### On the gap between filled and empty levels and substitution energy of point defects in crystals that contain oxygen

Below are gap between filled and empty levels and substitution energy of 15 point defects in crystals that contain oxygen, all computed with rVV10 using the unnamed code.

```
crystal,crystal structure,defect,gap between filled and empty levels (eV),substitution energy (eV)
PbO,Pbcm,"Sb-doped, cell of 32 atoms",0.0,0.576
CuSiO3,Pmma,"Li-doped, cell of 40 atoms",0.0,-2.430
GeSnO2,P4/nmm,"N-doped, cell of 32 atoms",0.0,3.619
MnFeH4O4,P2/m,"Cu-doped, cell of 40 atoms",0.0,1.470
MgZn2Hg3O6,P3m1,"Ga-doped, cell of 36 atoms",0.0,-1.534
Bi2S2O,Cmme,"P-doped, cell of 30 atoms",0.0,1.961
WMoO6,Pm,"V-doped, cell of 32 atoms",0.0,1.578
LiAlO2,P4_12_12,"Zn-doped, cell of 32 atoms",0.0,4.068
CrO3,Ama2,"Cl-doped, cell of 32 atoms",0.1,1.832
MoO3,P2_1/m,"Ag-doped, cell of 32 atoms",0.1,12.361
PdN2O6,P2_1/c,"Si-doped, cell of 36 atoms",0.2,-4.523
NiO2,CdI2 type,"Co-doped, cell of 54 atoms",0.2,-0.475
AgNO2,Imm2,"S-doped, cell of 32 atoms",0.5,-1.564
HgO,Pnma,"N-doped, cell of 32 atoms",0.7,3.616
SrBi2O4,C2/m,"Se-doped, cell of 28 atoms",2.1,2.361
```

No clear link between the gap between filled and empty levels and the substitution energy appears here. Of all entries, Ag-doped MoO3 has the highest substitution energy, at 12.361 eV, and Si-doped PdN2O6 the lowest, at -4.523 eV.

The defects are neutral, and their energies are for atoms exchanged with the pure elements.